Listed below are the density, volume per atom and density of states near the Fermi level of 10 crystals that contain tantalum, each computed at the r2SCAN level with VASP 6.6.1.

| crystal | density (g/cm³) | volume per atom (Å³) | DOS within 0.2 eV of the Fermi level (states/eV per atom) |
|---|---|---|---|
| TiTaW2 (Cmm2) | 14.91 | 16.6 | 1.12 |
| TiTaMo4 (P2/m) | 10.56 | 16.1 | 0.78 |
| Ta4N (Pm-3m) | 15.65 | 15.7 | 0.60 |
| HfTaRu4Si4 (P4/mmm) | 9.66 | 15.1 | 0.47 |
| Ta3Si4Ge2 (Fmm2) | 9.82 | 15.0 | 0.25 |
| K2TaBiO6 (Amm2) | 6.82 | 13.7 | 0.20 |
| Sr2TaFeO6 (P4/mmm) | 6.64 | 12.7 | 0.14 |
| ZrTa4N5 (P-6m2) | 13.27 | 11.1 | 0.21 |
| Ta3W2C5 (I4/mmm) | 14.84 | 10.9 | 0.32 |
| Ta2NbV2C5 (Imm2) | 9.87 | 10.4 | 0.43 |

When the crystals were compared pairwise, the one with the higher density of states near the Fermi level usually also had the higher density. For HfTaRu4Si4 and ZrTa4N5, the relation was reversed: HfTaRu4Si4 had the higher density of states near the Fermi level (0.47 states/eV per atom, compared with 0.21 states/eV per atom), yet its density (9.66 g/cm³) was lower than that of ZrTa4N5 (13.27 g/cm³). TiTaMo4 and Ta3W2C5 also ran counter to the tendency, in that TiTaMo4 had a higher density of states near the Fermi level than Ta3W2C5 (0.78 states/eV per atom and 0.32 states/eV per atom, respectively) but a density that was lower (10.56 g/cm³ compared with 14.84 g/cm³). Among these crystals, the density reached its maximum of 15.65 g/cm³ for Ta4N and its minimum of 6.64 g/cm³ for Sr2TaFeO6.